Calculated with SevenNet-0 in SevenNet: shear modulus, formation energy and bulk modulus of 17 crystals of space group R3 that contain oxygen.

```
crystal         shear modulus (GPa)  formation energy (eV/atom)  bulk modulus (GPa)
NaH6SO6F                       15.2                      -1.160                  46
TaNbAg2O6                      19.2                      -1.908                 124
Li7TiO6                        37.4                      -2.069                  76
GaHgSn2O6                      41.9                      -1.321                 117
ScTiAlBiO6                     47.8                      -2.588                 136
GaCuSn2O6                      48.9                      -1.408                 143
LaScIn2O6                      50.8                      -2.535                 132
MgZnSn2O6                      51.1                      -1.840                 143
ScAlInBiO6                     52.1                      -2.217                 118
MgZnGeSnO6                     54.0                      -1.852                 141
Li2TaBiO6                      61.2                      -1.970                  90
MgZnGe2O6                      65.9                      -1.880                 164
Sc2AlGa3In2O12                 66.6                      -2.327                 163
ScAlIn2O6                      70.3                      -2.398                 164
Mg2SiSnO6                      78.9                      -2.383                 158
MgZnSi2O6                      87.6                      -2.449                 178
TiAl3O6                        94.2                      -2.946                 198
```

Mostly, the shear modulus is higher in crystals whose bulk modulus is higher. ScTiAlBiO6 and Li2TaBiO6 go against this. ScTiAlBiO6 has the higher bulk modulus (136 GPa against 90 GPa), yet its shear modulus is lower: 47.8 GPa against 61.2 GPa. Also against the tendency: GaCuSn2O6 has a higher bulk modulus than ScAlInBiO6 (143 GPa and 118 GPa), while its shear modulus is lower (48.9 GPa and 52.1 GPa).

These results say nothing about whether each crystal can be made. A few exist only on paper.